Distance to the site's neighbours and change in volume per atom across a set of point defects in crystals that contain sulfur

Each row of the table belongs to one of 12 point defects in crystals that contain sulfur and gives distance to the site's neighbours and change in volume per atom, calculated with rVV10 in the unnamed plane-wave code.

| crystal | crystal structure | defect | mean distance to neighbours (Å) | change in volume (%) |
|---|---|---|---|---|
| Zr2Hf3Se7S3 | P3m1 | Br-doped, cell of 45 atoms | 2.88 | 0.52 |
| PtS2 | CdI2 type | 2.78% Sb | 2.66 | 0.24 |
| Zn2In2S5 | R3m | Cd-doped, cell of 36 atoms | 2.54 | 1.26 |
| WS2 | P6_3/mmc | Mg-doped, cell of 24 atoms | 2.51 | 1.91 |
| TaS2 | P6_3/mmc | Te-doped, cell of 24 atoms | 2.84 | 3.16 |
| WMo3Te4S4 | P3m1 | Fe-doped, cell of 36 atoms | 2.52 | -0.33 |
| AsS2 | P2_1 | 3.12% Te | 2.67 | 1.38 |
| MoS2 | P6_3/mmc | 25% Hf | 2.52 | 4.98 |
| TiS2 | CdI2 type | Br-doped, cell of 27 atoms | 2.72 | 1.95 |
| GaS | P6_3/mmc | Hg-doped, cell of 32 atoms | 2.58 | 0.29 |
| S | P3_221 | Li-doped, cell of 27 atoms | 2.52 | -0.98 |
| NbS3 | P-1 | Ti-doped, cell of 32 atoms | 2.57 | -1.49 |

With 4.98 %, MoS2 with 25% Hf has the largest change in volume per atom in the table, while Ti-doped NbS3 has the smallest, -1.49 %. Across the table, the change in volume per atom and the distance to the site's neighbours vary without a clear connection.